LDA calculations in SIESTA 5.4.2 gave the surface energy, work function and mean nearest-neighbour distance listed here for 7 films that contain antimony.

| crystal | crystal structure | film | surface energy (J/m²) | work function (eV) | mean nearest-neighbour distance (Å) |
|---|---|---|---|---|---|
| ZnSiSb2(11-20) | P3m1 | 6.5 Å | 0.46 | 4.91 | 2.5467 |
| TiGaSb(100) | Fdd2 | 3.9 Å | 1.35 | 4.53 | 2.5918 |
| NiSb2(001) | Pnnm | 9.7 Å | 1.26 | 4.71 | 2.4439 |
| GeSnSb2(110) | I-42d | 8.6 Å | 0.49 | 4.48 | 2.8348 |
| NiSb(10-10) | NiAs type | 13.7 Å | 1.25 | 4.68 | 2.5176 |
| GaInBiSb(11-20) | R3m | 6.8 Å | 0.50 | 4.49 | 2.7272 |
| OsSb2(100) | Pnnm | 11.9 Å | 2.27 | 4.63 | 2.5849 |

The largest mean nearest-neighbour distance was found for GeSnSb2(110), at 2.8348 Å. The smallest mean nearest-neighbour distance was that of NiSb2(001), at 2.4439 Å. Where the mean nearest-neighbour distance was larger, the work function was mostly smaller. Against this tendency, ZnSiSb2(11-20) had a larger mean nearest-neighbour distance than NiSb2(001) (2.5467 Å and 2.4439 Å) but a larger work function (4.91 eV and 4.71 eV).